**Table of minimum direct gap, ionisation energy and electron affinity for films with (11-20) faces**

The table lists the minimum direct gap, ionisation energy and electron affinity of 19 films with (11-20) faces, which we calculate with PBE+D3(BJ) in GPAW. A relaxation with PBEsol provides the crystal structures for these calculations.

<table>
<tr><th>crystal</th><th>crystal structure</th><th>film</th><th>minimum direct gap (eV)</th><th>ionisation energy (eV)</th><th>electron affinity (eV)</th></tr>
<tr><td>RbKCl2(11-20)</td><td>R-3m</td><td>11.3 Å</td><td>4.320</td><td>5.698</td><td>1.4</td></tr>
<tr><td>K2BrCl(11-20)</td><td>R-3m</td><td>9.0 Å</td><td>4.096</td><td>5.669</td><td>1.6</td></tr>
<tr><td>BeCdSeS(11-20)</td><td>R3m</td><td>3.9 Å</td><td>2.996</td><td>6.196</td><td>3.2</td></tr>
<tr><td>Al2PN(11-20)</td><td>R3m</td><td>3.4 Å</td><td>2.841</td><td>5.740</td><td>2.9</td></tr>
<tr><td>Ga2PN(11-20)</td><td>P3m1</td><td>3.5 Å</td><td>2.316</td><td>5.377</td><td>3.1</td></tr>
<tr><td>AlInP2(11-20)</td><td>R3m</td><td>4.0 Å</td><td>2.193</td><td>5.620</td><td>3.5</td></tr>
<tr><td>GaInAsN(11-20)</td><td>P3m1</td><td>3.7 Å</td><td>2.058</td><td>5.207</td><td>3.2</td></tr>
<tr><td>AlGa2As2P(11-20)</td><td>P3m1</td><td>4.0 Å</td><td>1.915</td><td>5.458</td><td>3.7</td></tr>
<tr><td>Cd2SeS(11-20)</td><td>R3m</td><td>6.3 Å</td><td>1.710</td><td>5.729</td><td>4.0</td></tr>
<tr><td>BaPbH6(11-20)</td><td>R-3m</td><td>3.6 Å</td><td>1.644</td><td>4.502</td><td>3.5</td></tr>
<tr><td>In2SbAs(11-20)</td><td>R3m</td><td>4.5 Å</td><td>1.612</td><td>4.783</td><td>3.4</td></tr>
<tr><td>CdTe(11-20)</td><td>wurtzite</td><td>11.5 Å</td><td>1.537</td><td>5.334</td><td>3.8</td></tr>
<tr><td>LiSbTe2(11-20)</td><td>R-3m</td><td>4.3 Å</td><td>1.505</td><td>4.377</td><td>3.2</td></tr>
<tr><td>Ge3Sn(11-20)</td><td>R3m</td><td>6.3 Å, H-capped</td><td>1.436</td><td>4.508</td><td>3.4</td></tr>
<tr><td>GaSb(11-20)</td><td>wurtzite</td><td>4.3 Å</td><td>1.344</td><td>4.883</td><td>3.5</td></tr>
<tr><td>Cd2AsCl(11-20)</td><td>R3m</td><td>6.6 Å</td><td>1.320</td><td>5.307</td><td>4.0</td></tr>
<tr><td>SrCaO2(11-20)</td><td>P-6m2</td><td>8.5 Å</td><td>0.956</td><td>2.345</td><td>1.4</td></tr>
<tr><td>GaAgTeSe(11-20)</td><td>P3m1</td><td>9.6 Å</td><td>0.905</td><td>5.242</td><td>4.4</td></tr>
<tr><td>AgInTe2(11-20)</td><td>R3m</td><td>6.9 Å</td><td>0.375</td><td>4.901</td><td>4.5</td></tr>
</table>

Of all entries, RbKCl2(11-20) shows the largest minimum direct gap (4.320 eV) and AgInTe2(11-20) the smallest minimum direct gap (0.375 eV). We see minimum direct gap and ionisation energy move together in most rows: a crystal with a larger minimum direct gap usually has a higher ionisation energy.

BaPbH6(11-20) and Cd2AsCl(11-20) go against this tendency: BaPbH6(11-20) has the larger minimum direct gap (1.644 eV against 1.320 eV), yet its ionisation energy is lower, 4.502 eV against 5.307 eV. The comparison of LiSbTe2(11-20) with GaAgTeSe(11-20) gives a further exception. Although LiSbTe2(11-20) has the larger minimum direct gap, with 1.505 eV against 0.905 eV, its ionisation energy (4.377 eV) is lower than the value for GaAgTeSe(11-20) (5.242 eV).